Transverse speed of sound, density and longitudinal speed of sound of crystals that contain sulfur

For each of 18 crystals that contain sulfur, the transverse speed of sound, density and longitudinal speed of sound were calculated using PET-OMAD-S as implemented in UPET 0.3.1, and the results are collected in the following table.

```
crystal             transverse speed of sound (km/s)  density (g/cm³)  longitudinal speed of sound (km/s)
Cu2SnS3 (Cm)                                     1.9             4.84                                 4.4
NaLaS2 (R-3m)                                    2.3             3.75                                 4.9
ScS (NiAs type)                                  3.9             3.68                                 6.8
NaNbS2 (P6_3/mmc)                                3.3             4.27                                 5.7
RbBiS2 (R-3m)                                    2.1             5.32                                 3.6
PbSnS2 (R-3m)                                    2.0             6.57                                 3.7
Zn2Cd2TeSe2S (P2)                                1.9             5.45                                 3.9
Cd2Pb2TeSe2S (Pc)                                1.1             7.66                                 2.8
In2Au2Te3S (C2)                                  1.4             7.29                                 2.8
Zn4SeS3 (P-43m)                                  2.7             4.54                                 5.0
LuScS3 (Pnma)                                    2.5             5.10                                 4.7
Cd2Pb2TeSe2S (Pm)                                1.4             7.64                                 2.9
CdHgS2 (P6_3mc)                                  1.6             6.26                                 3.6
LaLu2ScS6 (Pmn2_1)                               2.2             5.44                                 4.2
PdSeS (Pca2_1)                                   1.9             6.09                                 3.3
ZnPb2Te2S (P-3m1)                                1.7             7.87                                 3.2
SiS2 (I-42d)                                     2.5             2.35                                 4.3
Mg2SeS (P4/mmm)                                  3.6             3.52                                 6.1
```

The longitudinal speed of sound and the density are inversely correlated in this set: a higher longitudinal speed of sound is mostly accompanied by a lower density. A comparison of NaNbS2 and SiS2 runs against this tendency. NaNbS2 has the higher longitudinal speed of sound of the two (5.7 km/s against 4.3 km/s), while its density (4.27 g/cm³) is higher than that of SiS2 (2.35 g/cm³). The density ranges from 2.35 g/cm³ for SiS2 to 7.87 g/cm³ for ZnPb2Te2S.

It should be borne in mind that these calculations give no indication of whether every crystal listed can be synthesised. Some are known only as hypothetical structures.